**A survey of band gap, mean nearest-neighbour distance and effective hole mass in sheets that contain selenium**

For 9 sheets that contain selenium, the band gap, mean nearest-neighbour distance and effective hole mass were calculated with PBE+D3(BJ), using the unnamed code. The results are collected in the table that follows.

| crystal | form | band gap (eV) | mean nearest-neighbour distance (Å) | hole mass (mₑ) |
|---|---|---|---|---|
| SiSeS | 2 layers | 0.43 | 2.37 | 0.402 |
| WMoSe2S2 | 5 layers | 0.86 | 2.44 | 0.794 |
| Mo3TeSeS4 | 2 layers | 0.98 | 2.45 | 1.516 |
| MoSe2 | 5 layers | 0.82 | 2.53 | 0.808 |
| GeSnSe3S | 2 layers | 0.31 | 2.55 | 0.323 |
| ZnSnSe2 | single layer | 1.34 | 2.56 | 0.234 |
| Sn4Se5S3 | single layer | 0.81 | 2.65 | 0.401 |
| Sn3Se5S | 4 layers | 0.64 | 2.68 | 1.472 |
| InBiSe3 | 2 layers | 0.83 | 2.80 | 0.490 |

The spread in band gap is bounded by GeSnSe3S, at 0.31 eV, and ZnSnSe2, at 1.34 eV. Within this set, effective hole mass and band gap vary without an evident link.